Band gaps of crystals of two elements

For 6 crystals of two elements, the band gaps shown below come from calculations with LAK, run in VASP 6.6.1. The atoms sit where a prior relaxation with PBE+D3(BJ) placed them. The column for mean atomic mass is the exception here: it is read off the formula, not computed.

| crystal | structure | mean atomic mass (u) | band gap (eV) |
|---|---|---|---|
| V2O5 | Cmcm | 26.0 | 2.515 |
| GaSe | P-6m2 | 74.3 | 1.660 |
| Sb2S3 | Pnma | 67.9 | 1.533 |
| As2Se3 | P2_1/c | 77.4 | 1.410 |
| Bi2Te3 | R-3m | 160.2 | 0.570 |
| LaTe3 | Cmcm | 130.4 | 0.000 |

V2O5 tops the list for band gap with 2.515 eV, while LaTe3 comes last with 0.000 eV. As a rule, the band gap falls as the mean atomic mass rises in this table. Not every pair fits. With a mean atomic mass of 74.3 u, GaSe is ahead of Sb2S3 at 67.9 u, but its band gap of 1.660 eV is larger than the 1.533 eV of Sb2S3.